Calculated transverse speed of sound, lattice parameter a and elastic constant C13 for 12 crystals of space group I-42d that contain selenium. Method: PET-OMAD-S. Code: UPET 0.3.1.

```
crystal  transverse speed of sound (km/s)   a (Å)  C13 (GPa)
SiSe2                               1.923  5.7453       22.2
LiTlSe2                             1.447  5.9707       26.1
LiGaSe2                             1.971  5.8288       33.1
Mg2TeSe                             1.703  6.1845       34.1
Cd2TeSe                             1.524  6.2929       40.3
TlAgSe2                             1.431  6.1095       42.8
GaAgSe2                             1.641  5.9176       48.9
TlCuSe2                             1.600  5.8430       49.0
AlAgSe2                             1.656  5.9056       51.4
InCuSe2                             1.857  5.7617       53.2
GaCuSe2                             2.209  5.5736       55.9
AlCuSe2                             2.350  5.5604       60.1
```

For lattice parameter a, Cd2TeSe is at the top with 6.2929 Å and AlCuSe2 at the bottom with 5.5604 Å. Transverse speed of sound and lattice parameter a tend to move in opposite directions here. There are exceptions. Mg2TeSe is an exception with respect to TlCuSe2. Its transverse speed of sound is higher (1.703 km/s against 1.600 km/s), but its lattice parameter a is larger (6.1845 Å against 5.8430 Å). A further exception is Cd2TeSe versus TlAgSe2. Cd2TeSe has transverse speed of sound 1.524 km/s and lattice parameter a 6.2929 Å. TlAgSe2 has transverse speed of sound 1.431 km/s and lattice parameter a 6.1095 Å. The higher transverse speed of sound goes with the larger lattice parameter a here too. Down the group, lattice parameter a goes up every step: AlCuSe2 5.5604 Å, GaCuSe2 5.5736 Å, InCuSe2 5.7617 Å, TlCuSe2 5.8430 Å. Of these crystals, 4 contain copper. Their lattice parameters a average 5.6847 Å, against 5.9944 Å for the others.